## Crystals that contain cadmium: calculated band gap and effective electron mass

Using LDA (VWN) as implemented in FLEUR, we computed the band gap and effective electron mass of 12 crystals that contain cadmium. The table below summarizes these values. All structures had previously been relaxed with PBEsol, a different method from the one used for the properties. The column for mean atomic mass is derived from each formula and does not depend on the calculations.

| crystal | structure | band gap (eV) | electron mass (mₑ) | mean atomic mass (u) |
|---|---|---|---|---|
| MgCd2F6 | P-3m1 | 3.162 | 0.442 | 40 |
| MgZnCdO3 | P3m1 | 1.088 | 0.203 | 42 |
| ZnGa4CdO8 | F-43m | 1.988 | 0.217 | 42 |
| ZnCd2F6 | P-3m1 | 2.696 | 0.369 | 45 |
| SrCdF4 | P4/mmm | 3.817 | 0.481 | 46 |
| BeCd2S3 | P3m1 | 1.383 | 0.170 | 55 |
| Cd2HgF6 | P-3m1 | 1.685 | 0.361 | 60 |
| CdSn2Cl6 | P-31m | 1.398 | 0.368 | 63 |
| CdSnPbCl6 | P312 | 1.588 | 0.362 | 72 |
| CdPb2Cl6 | P-31m | 2.059 | 0.373 | 82 |
| CdPbSeS | R3m | 0.444 | 0.205 | 108 |
| CdPb3Se2S2 | R3m | 0.379 | 0.137 | 120 |

- Among these crystals, SrCdF4 has the largest effective electron mass at 0.481 mₑ, while CdPb3Se2S2 has the smallest at 0.137 mₑ.
- Crystals with a larger effective electron mass tend to have a larger band gap as well.
- An exception is CdSn2Cl6: its effective electron mass is larger than that of ZnGa4CdO8 (0.368 mₑ against 0.217 mₑ), yet its band gap is smaller (1.398 eV against 1.988 eV).
- CdPbSeS and BeCd2S3 likewise do not follow the pattern: with an effective electron mass of 0.205 mₑ, CdPbSeS lies above BeCd2S3 at 0.170 mₑ, but the band gap of CdPbSeS, 0.444 eV, is smaller than the 1.383 eV found for BeCd2S3.